Mean nearest-neighbour distance and density of crystals of space group P-43m

Table lists 12 crystals of space group P-43m with mean nearest-neighbour distance and density, calculated with MACE-MPA-0+D3(BJ) in MACE 0.3.16. Mean atomic mass: taken from the formula, not computed.

```
crystal      mean nearest-neighbour distance (Å)  density (g/cm³)  mean atomic mass (u)
Ga3BN4                                      1.74             5.91                  34.5
Zr3SiO8                                     1.92             5.47                  35.8
Zn3CdO4                                     2.02             5.88                  46.6
ZnCd3O4                                     2.08             6.31                  58.3
Al3GaP4                                     2.36             2.82                  34.3
Ti4Ni4Si3Ge                                 2.38             5.74                  48.6
GaIn3P4                                     2.46             4.56                  67.3
Zn4Te3S                                     2.48             5.37                  84.5
Al4Sb3As                                    2.55             4.19                  68.5
Cd4TeS3                                     2.59             5.08                  84.2
NaSrIn3P4                                   2.64             3.90                  64.3
Sn3As4                                      2.67             5.60                  93.7
```

Where the mean nearest-neighbour distance is larger, the mean atomic mass is mostly higher too. NaSrIn3P4 and Zn4Te3S go against the trend. Mean nearest-neighbour distance: 2.64 Å and 2.48 Å. Mean atomic mass: 64.3 u and 84.5 u, so the mean atomic mass of NaSrIn3P4 is lower. Similar mean nearest-neighbour distance, different mean atomic mass: NaSrIn3P4 (2.64 Å, 64.3 u) and Sn3As4 (2.67 Å, 93.7 u).